## Minimum optical phonon frequency, density and formation energy in a set of crystals that contain lithium

I used UPET 0.3.1 with PET-OMAD-S to calculate the minimum optical phonon frequency, density and formation energy of 14 crystals that contain lithium, and the table lists the results.

| crystal | structure | min. optical phonon at Γ (cm⁻¹) | density (g/cm³) | formation energy (eV/atom) |
|---|---|---|---|---|
| Li2TlCuS2 | P-6m2 | -148 | 5.332 | -0.30 |
| Li2TlBiCl6 | Fm-3m | -147 | 3.025 | -1.00 |
| LiAlS2 | Pmmm | -87 | 1.958 | -0.89 |
| Li4Sb3Br3 | Cm | -84 | 3.814 | -0.85 |
| Li2PbBiN | P4mm | -82 | 7.777 | -0.03 |
| LiLaPbP2 | Pmmm | -54 | 6.402 | -0.71 |
| Li2RuSb2 | Cmcm | 20 | 5.725 | -0.17 |
| LiAlTe2 | I-42d | 44 | 4.078 | -0.66 |
| LiCuSb | P6_3mc | 65 | 6.103 | -0.29 |
| Li2Ga2SnAs | P3m1 | 69 | 5.009 | -0.27 |
| BaLiAs | P-6m2 | 80 | 4.612 | -0.95 |
| Li2ZnGe | F-43m | 165 | 4.503 | -0.35 |
| LiZn2Ru | Heusler | 176 | 7.625 | -0.09 |
| LiIr | WC type | 190 | 12.592 | -0.18 |

A higher density usually goes together with a higher formation energy in this table. The tendency does not hold for LiLaPbP2 and Li2Ga2SnAs. The density is 6.402 g/cm³ for LiLaPbP2 and 5.009 g/cm³ for Li2Ga2SnAs, so it is higher for LiLaPbP2, whereas the formation energy of LiLaPbP2 (-0.71 eV/atom) is lower than that of Li2Ga2SnAs (-0.27 eV/atom). At 12.592 g/cm³, the density of LiIr is the highest in the set. The lowest density belongs to LiAlS2, with 1.958 g/cm³.

Negative entries in this table of phonon frequencies denote imaginary frequencies, and they show that the structure is not stable as given.